The table below lists the lattice parameter a and density of 8 crystals with the rutile structure, calculated with PET-OMAD-S+D3(BJ) in UPET 0.3.1. No calculation is needed for the mean atomic mass, which is fixed by the formula of each crystal.

| crystal | mean atomic mass (u) | a (Å) | density (g/cm³) |
|---|---|---|---|
| SnSe2 | 92.2 | 6.3079 | 5.80 |
| SnS2 | 60.9 | 5.9810 | 4.50 |
| HfO2 | 70.2 | 4.7914 | 9.53 |
| SnO2 | 50.2 | 4.7435 | 6.94 |
| MgF2 | 20.8 | 4.6107 | 3.19 |
| TiO2 | 26.6 | 4.5620 | 4.35 |
| GeO2 | 34.9 | 4.4035 | 6.23 |
| SiO2 | 20.0 | 4.1737 | 4.29 |

A higher mean atomic mass mostly goes together with a larger lattice parameter a in this table. Exceptions exist, such as GeO2 compared with MgF2. The mean atomic mass of GeO2 (34.9 u) is higher than that of MgF2 (20.8 u), but its lattice parameter a (4.4035 Å) is smaller than 4.6107 Å. Of all entries, SnSe2 has the largest lattice parameter a, at 6.3079 Å, while SiO2 has the smallest lattice parameter a, at 4.1737 Å.